Crystals that contain cadmium: formation energy, mean nearest-neighbour distance and density from calculation

Each of the 12 crystals that contain cadmium in this table has its formation energy, mean nearest-neighbour distance and density from a PET-OMat-S calculation run in UPET 0.3.1.

```
crystal            formation energy (eV/atom)  mean nearest-neighbour distance (Å)  density (g/cm³)
Zn4CdAu2Pt (R-3m)                      -0.231                                 2.67            12.21
ZnCdHg3Te4Se (Cm)                      -0.294                                 2.74             6.70
BeCdTeSe (R3m)                         -0.162                                 2.68             6.33
ZnCdTe2 (I-42d)                        -0.466                                 2.73             5.49
Cd3P2 (Ia-3)                           -0.046                                 2.58             5.43
CdRuP2 (R3m)                            0.036                                 2.32             5.40
Cd3TeSe2 (P6_3mc)                      -0.556                                 2.72             5.39
Cd4TeSe3 (Amm2)                        -0.572                                 2.71             5.37
Na2CdSnSe4 (C2/m)                      -0.709                                 2.82             4.91
Zn5CdP4 (P-42m)                         0.024                                 2.48             4.75
CdCuS2 (R3m)                           -0.324                                 2.36             4.63
KCdSb (P6_3mc)                         -0.333                                 3.08             3.72
```

- Of all the crystals listed, CdRuP2 has the highest formation energy (0.036 eV/atom) and Na2CdSnSe4 the lowest formation energy (-0.709 eV/atom).
- As a rule, though not without exceptions, the mean nearest-neighbour distance is smaller where the formation energy is higher.
- The rule does not hold for every pair. ZnCdHg3Te4Se has a higher formation energy than Cd4TeSe3 (-0.294 eV/atom against -0.572 eV/atom), yet a larger mean nearest-neighbour distance (2.74 Å against 2.71 Å).
- Comparing BeCdTeSe with CdCuS2 gives one more exception. The higher formation energy belongs to BeCdTeSe, at -0.162 eV/atom against -0.324 eV/atom, but its mean nearest-neighbour distance of 2.68 Å is still larger than the 2.36 Å of CdCuS2.
- Those that contain phosphorus, 3 in all, reach a mean formation energy of 0.005 eV/atom, while the remaining crystals average -0.405 eV/atom.

Calculations of this kind do not show whether all of these crystals can be made. Some of them exist only on paper.